The band gaps of crystals of three elements

The table lists the band gaps of 15 crystals of three elements, calculated with r2SCAN in GPAW. The structures used here were obtained from an earlier relaxation with LDA. The mean atomic mass is not a calculated result but follows from the chemical formula.

\begin{tabular}{lrrr}
\hline
crystal & structure & band gap (eV) & mean atomic mass (u) \\
\hline
PtIrGe2 & Pmn2\_1 & 0.0 & 133.14 \\
ZrPtSi2 & Pmma & 0.0 & 85.62 \\
Al2NiRu & P4/mmm & 0.0 & 53.43 \\
GaCuSe2 & I4\_1/amd & 0.0 & 72.80 \\
CuBSe2 & P3m1 & 0.0 & 58.07 \\
NiMoSi & half-Heusler & 0.0 & 60.91 \\
CaBe2As2 & P-3m1 & 0.9 & 41.59 \\
Ga5InN6 & P-3m1 & 1.2 & 45.62 \\
ZrGeO4 & P-4m2 & 1.7 & 37.98 \\
Al2Ga3As5 & Cm & 1.8 & 63.77 \\
Al3InN4 & Pm-3m & 2.8 & 31.47 \\
NaTaO3 & cubic perovskite & 2.8 & 50.39 \\
BaZrO3 & cubic perovskite & 3.8 & 55.31 \\
Li8SiO6 & P6\_3cm & 5.6 & 11.97 \\
NaYF4 & R-3m & 7.9 & 31.31 \\
\hline
\end{tabular}

In most cases, the band gap is smaller where the mean atomic mass is higher. Compared with Al2NiRu, Al2Ga3As5 has a higher mean atomic mass, 63.77 u against 53.43 u, and nevertheless a larger band gap, 1.8 eV against 0.0 eV. Al3InN4 (mean atomic mass 31.47 u, band gap 2.8 eV) and NaYF4 (mean atomic mass 31.31 u, band gap 7.9 eV) match in mean atomic mass but not in band gap. Crystals that contain oxygen, 4 in number, average 3.5 eV in band gap, while the rest average 1.3 eV.